**Density of states near the Fermi level and maximum atomic spin moment across a set of crystals of two elements**

The values in this table were calculated, not taken from elsewhere: density of states near the Fermi level and maximum atomic spin moment for 8 crystals of two elements, from LDA runs in VASP 6.6.1. I took the mean atomic mass directly from the formula, as it did not come out of the calculations.

```
crystal   structure  DOS within 0.2 eV of the Fermi level (states/eV per atom)  max. spin moment of an atom (μB)  mean atomic mass (u)
SmBi      rock salt                                                      5.992                              5.34                 179.7
CoO       rock salt                                                      1.888                              1.74                  37.5
Ni5Pd2         C2/m                                                      1.682                              0.65                  72.3
Ce3Sn    Cu3Au type                                                      3.282                              0.37                 134.8
LaNi5        P6/mmm                                                      1.189                              0.00                  72.1
V3Cu          Pm-3n                                                      1.728                              0.00                  54.1
TiCu           Pmma                                                      1.100                              0.00                  55.7
TiBr2     CdI2 type                                                      0.764                              0.00                  69.2
```

In terms of density of states near the Fermi level, SmBi was at the top with 5.992 states/eV per atom and TiBr2 at the bottom with 0.764 states/eV per atom. There was a general tendency for a larger maximum atomic spin moment to go with a higher density of states near the Fermi level. One exception was CoO: its maximum atomic spin moment was larger than that of Ce3Sn (1.74 μB against 0.37 μB), yet its density of states near the Fermi level was lower (1.888 states/eV per atom against 3.282 states/eV per atom).